**Table of elastic constant C12 and Young's modulus for crystals of space group R3m**

For 15 crystals of space group R3m, the table gives the elastic constant C12 and Young's modulus. The values come from calculations with PET-OMAD-S, carried out in UPET.

\begin{tabular}{lrr}
\hline
crystal & C12 (GPa) & Young's modulus (GPa) \\
\hline
Zr3Ta2Nb2N7 & 158.7 & 332.9 \\
Y2Sc2AlN5 & 117.9 & 304.1 \\
TaVMoC2 & 137.8 & 287.5 \\
Si3Pb2C5 & 90.7 & 219.2 \\
Si8GeSn & 50.0 & 105.1 \\
Al4GaAs2P3 & 50.3 & 102.3 \\
AlIn4P5 & 46.4 & 84.3 \\
Al3Ga2Sb4As & 33.5 & 71.3 \\
AlInSbN & 59.9 & 63.7 \\
Li4AlAu2Pb & 39.3 & 56.9 \\
Mg2Zn3TeS4 & 45.3 & 56.6 \\
Si3Sn2Pb3 & 31.2 & 49.3 \\
KBrO3 & 13.7 & 34.1 \\
In3Au2Bi & 57.9 & 32.4 \\
MgHgTeSe & 36.7 & 29.1 \\
\hline
\end{tabular}

The elastic constant C12 ranges from 13.7 GPa for KBrO3 to 158.7 GPa for Zr3Ta2Nb2N7. On the whole, the crystals with the higher Young's modulus are also those with the higher elastic constant C12. Al3Ga2Sb4As and In3Au2Bi form an exception. The Young's modulus of Al3Ga2Sb4As (71.3 GPa) is higher than that of In3Au2Bi (32.4 GPa). Even so, the elastic constant C12 of Al3Ga2Sb4As (33.5 GPa) is lower than that of In3Au2Bi (57.9 GPa). Averaged over the 3 crystals that contain nitrogen, the elastic constant C12 is 112.2 GPa. For the remaining crystals the mean is 52.7 GPa.